### Table of elastic constant C33 and minimum optical phonon frequency for crystals of space group I-4m2

The following table gives the elastic constant C33 and minimum optical phonon frequency of 6 crystals of space group I-4m2. The values are results of WC calculations carried out in SIESTA.

| crystal | C33 (GPa) | min. optical phonon at Γ (cm⁻¹) |
|---|---|---|
| HfGeO4 | 234.47 | 138 |
| CaGaCuP2 | 119.47 | 93 |
| SrGaCuP2 | 115.15 | 73 |
| MgZn2Se3 | 73.45 | 54 |
| Zn3TeS2 | 83.92 | 52 |
| Hg3TeS2 | 63.96 | 22 |

The minimum optical phonon frequency ranges from 22 cm⁻¹ for Hg3TeS2 to 138 cm⁻¹ for HfGeO4. On the whole, the elastic constant C33 is higher where the minimum optical phonon frequency is higher. An exception is MgZn2Se3: its minimum optical phonon frequency is higher than that of Zn3TeS2 (54 cm⁻¹ against 52 cm⁻¹), yet its elastic constant C33 is lower (73.45 GPa against 83.92 GPa).